**Table of lattice parameter a, formation energy and density for crystals of space group P3m1 that contain sulfur**

Here are 11 crystals of space group P3m1 that contain sulfur with their lattice parameter a, formation energy and density. The values come from r2SCAN+D3(BJ) calculations run in VASP 6.6.1. Mean atomic mass comes from the formula alone, not from the calculations.

```
crystal,mean atomic mass (u),a (Å),formation energy (eV/atom),density (g/cm³)
ScInS3,51.2,3.910,-1.3455,3.50
Ga4Se3S,68.5,3.710,-0.7072,4.79
GaIn3Se2S2,79.5,3.873,-0.6955,4.94
Ti4Se7S,64.7,3.465,-1.1969,4.95
Cd5PbSe3S3,91.9,4.265,-0.7010,5.39
Nb4TeSe4S3,75.9,3.434,-1.0120,5.81
TiWSe2S2,75.6,3.310,-1.0178,6.34
TaNbSe2S2,82.7,3.390,-1.0973,6.58
HfSeS,96.5,3.683,-1.7244,6.79
NbWSe2S2,83.1,3.306,-0.9312,6.94
PtW3Se3S5,95.3,3.243,-0.5842,8.29
```

Crystals with a higher density mostly have a smaller lattice parameter a, though not in every case. Cd5PbSe3S3 and Ga4Se3S go against this. Cd5PbSe3S3 has the higher density of the two (5.39 g/cm³ against 4.79 g/cm³), yet its lattice parameter a is larger: 4.265 Å against 3.710 Å.

The 3 crystals that contain tungsten have a mean lattice parameter a of 3.286 Å, the others one of 3.716 Å. Cd5PbSe3S3 has the largest lattice parameter a in the table at 4.265 Å, and PtW3Se3S5 the smallest at 3.243 Å.